# Shear modulus, elastic constant C33 and longitudinal speed of sound across crystals that contain cadmium

The following table gives shear modulus, elastic constant C33 and longitudinal speed of sound for 10 crystals that contain cadmium. The values were obtained from PET-OMat-S calculations performed with UPET.

```json
[
  {"crystal": "CdNi4Ge (P-6m2)", "shear modulus (GPa)": 25.7, "C33 (GPa)": 288, "longitudinal speed of sound (km/s)": 4.556},
  {"crystal": "Al4CdAs4Se (R3m)", "shear modulus (GPa)": 33.7, "C33 (GPa)": 127, "longitudinal speed of sound (km/s)": 5.135},
  {"crystal": "MgZnCd2S4 (P3m1)", "shear modulus (GPa)": 19.8, "C33 (GPa)": 97, "longitudinal speed of sound (km/s)": 4.620},
  {"crystal": "CdBi2O6 (P-31m)", "shear modulus (GPa)": 34.4, "C33 (GPa)": 95, "longitudinal speed of sound (km/s)": 4.178},
  {"crystal": "Mg2Cd3SeS4 (R3m)", "shear modulus (GPa)": 17.7, "C33 (GPa)": 87, "longitudinal speed of sound (km/s)": 4.432},
  {"crystal": "CdNiTe2 (R-3m)", "shear modulus (GPa)": 22.1, "C33 (GPa)": 75, "longitudinal speed of sound (km/s)": 3.349},
  {"crystal": "Cd6TeSe5 (P3m1)", "shear modulus (GPa)": 14.9, "C33 (GPa)": 71, "longitudinal speed of sound (km/s)": 3.394},
  {"crystal": "MgCd5Te4Se2 (P3m1)", "shear modulus (GPa)": 13.3, "C33 (GPa)": 63, "longitudinal speed of sound (km/s)": 3.262},
  {"crystal": "SrCdGe (P-6m2)", "shear modulus (GPa)": 22.0, "C33 (GPa)": 43, "longitudinal speed of sound (km/s)": 3.586},
  {"crystal": "K2CdCl4 (I4/mmm)", "shear modulus (GPa)": 7.6, "C33 (GPa)": 36, "longitudinal speed of sound (km/s)": 3.473}
]
```

As a rule, though not without exception, the crystals with a higher longitudinal speed of sound also show a higher elastic constant C33. The tendency does not hold for SrCdGe and CdNiTe2. Although SrCdGe has a higher longitudinal speed of sound (3.586 km/s, against 3.349 km/s for CdNiTe2), its elastic constant C33 of 43 GPa is lower than the 75 GPa of CdNiTe2. The comparison of K2CdCl4 with MgCd5Te4Se2 yields a further exception. Of the two, K2CdCl4 has the higher longitudinal speed of sound, 3.473 km/s as opposed to 3.262 km/s. Its elastic constant C33, however, is lower: 36 GPa for K2CdCl4 against 63 GPa for MgCd5Te4Se2. The highest elastic constant C33 in the table belongs to CdNi4Ge (288 GPa). The lowest belongs to K2CdCl4 (36 GPa).